Formation energy, density of states near the Fermi level, volume per atom and density across crystals of space group Pm-3m

The table below lists formation energy, density of states near the Fermi level, volume per atom and density for 7 crystals of space group Pm-3m. All values are calculated, using optB88-vdW in CP2K.

```
crystal	formation energy (eV/atom)	DOS within 0.2 eV of the Fermi level (states/eV per atom)	volume per atom (Å³)	density (g/cm³)
Ti3AuC	-0.7157	0.54	14.6	8.042
Ti3AlC	-0.6466	0.62	14.6	4.149
Ti3TlC	-0.4979	0.87	15.5	7.729
Ta3AlC	-0.1589	1.40	15.7	12.282
Lu3InN	-1.1028	0.39	20.3	10.701
Lu3InC	-0.6257	0.13	21.5	10.068
Cd4Te3S	-0.4037	0.48	27.4	6.555
```

Ta3AlC has the highest density, at 12.282 g/cm³. Ti3AlC has the lowest, at 4.149 g/cm³. In this set, density and volume per atom look unrelated. The density follows from two numbers. Divide the mean atomic mass in u by the volume per atom in Å³. Multiply by 1.6605 and you have g/cm³. I split the table. The 3 crystals that contain titanium average 6.640 g/cm³ in density. The remaining ones average 9.902 g/cm³. The volume per atom is almost equal for Ti3TlC (15.5 Å³) and Ta3AlC (15.7 Å³). The density is not. It is 7.729 g/cm³ for Ti3TlC and 12.282 g/cm³ for Ta3AlC.